Calculated volume per atom and density of states near the Fermi level for crystals that contain silicon

The table below lists the volume per atom and density of states near the Fermi level of 17 crystals that contain silicon, all calculated with LDA in SIESTA 5.4.2.

\begin{tabular}{lrrr}
\hline
crystal & structure & volume per atom (Å³) & DOS within 0.2 eV of the Fermi level (states/eV per atom) \\
\hline
Be2Si & antifluorite & 11.8 & 0.135 \\
VCr3Si4 & R3 & 11.8 & 0.884 \\
Co2PtRuSi4 & Pm & 12.5 & 0.401 \\
CoPtSi2 & Pmc2\_1 & 12.9 & 0.236 \\
Ni2Ru2SiGe3 & Pm & 13.4 & 0.415 \\
W3Si4Ge2 & Cm & 13.7 & 0.132 \\
HfV2WSi4 & Pm & 14.0 & 0.770 \\
PdPt2IrSi4 & Pm & 14.4 & 0.224 \\
Pt3IrSi4 & Pm & 14.5 & 0.228 \\
Hf2MoSi6 & I4/mmm & 14.6 & 0.376 \\
HfTiSi4 & Amm2 & 14.6 & 0.225 \\
HfTi3Si4 & Pm & 14.8 & 0.285 \\
Si2GeC & P-4m2 & 14.8 & 0.200 \\
Pd4SiGe & P4/mmm & 15.3 & 0.282 \\
Zr2AlSi2 & Immm & 16.6 & 0.428 \\
SiSn & rock salt & 21.7 & 0.517 \\
BaSi2 & R-3m & 25.2 & 0.359 \\
\hline
\end{tabular}

For these entries, knowing the density of states near the Fermi level does not allow the volume per atom to be judged in any clear way.